# Calculated volume per atom and formation energy of crystals of space group P2/m

Below are volume per atom and formation energy for 6 crystals of space group P2/m. These are calculated values, obtained with PET-OMAD-S in UPET.

```
crystal,volume per atom (Å³),formation energy (eV/atom)
Ti2SiGe,14.80,-0.579
NbRe3,15.25,0.053
WMo5,15.40,-0.002
Mg2ZnCu3S6,15.58,-0.620
TiTaAl8,16.33,-0.088
Si5Ge,20.42,0.005
```

We find no clear trend of the volume per atom with the formation energy in this set. The largest volume per atom is found for Si5Ge, with 20.42 Å³. The smallest is found for Ti2SiGe, with 14.80 Å³.